For 10 films that contain tin, work function and mean nearest-neighbour distance were computed using PBEsol in GPAW 26.7.0, and the results are collected below.

<table>
<tr><th>crystal</th><th>crystal structure</th><th>film</th><th>work function (eV)</th><th>mean nearest-neighbour distance (Å)</th></tr>
<tr><td>Ge2Sn2Br(0001)</td><td>–</td><td>14 Å, H-capped, Br at the surface</td><td>5.7</td><td>2.51</td></tr>
<tr><td>CdSnAsP(11-20)</td><td>R3m</td><td>6.4 Å</td><td>5.1</td><td>2.55</td></tr>
<tr><td>CuAuSn2(010)</td><td>Imm2</td><td>10.5 Å</td><td>4.6</td><td>2.64</td></tr>
<tr><td>SiGeSn2(010)</td><td>Cm</td><td>8.2 Å</td><td>4.4</td><td>2.61</td></tr>
<tr><td>GaSnTe2(110)</td><td>P4/mmm</td><td>6.1 Å</td><td>4.3</td><td>2.87</td></tr>
<tr><td>Hf3Rh2Sn5(11-20)</td><td>–</td><td>8 Å, Rh at the surface</td><td>4.3</td><td>2.77</td></tr>
<tr><td>MoSn2(0001)</td><td>P6_222</td><td>7.4 Å</td><td>4.3</td><td>2.79</td></tr>
<tr><td>Y2SnSb3(001)</td><td>–</td><td>9 Å, Y at the surface</td><td>4.2</td><td>3.04</td></tr>
<tr><td>Ca2GeSn(010)</td><td>Amm2</td><td>9.3 Å</td><td>3.5</td><td>2.87</td></tr>
<tr><td>Sr2Sn3Bi3(111)</td><td>–</td><td>12 Å, Sn at the surface</td><td>3.4</td><td>3.30</td></tr>
</table>

Between Ge2Sn2Br(0001) (2.51 Å) and Sr2Sn3Bi3(111) (3.30 Å) lies the whole spread of mean nearest-neighbour distance in this table. Sorting by mean nearest-neighbour distance puts the crystals roughly, but not strictly, in order of falling work function. CuAuSn2(010) and SiGeSn2(010) go against this: CuAuSn2(010) has the larger mean nearest-neighbour distance (2.64 Å against 2.61 Å), yet its work function is larger, 4.6 eV against 4.4 eV.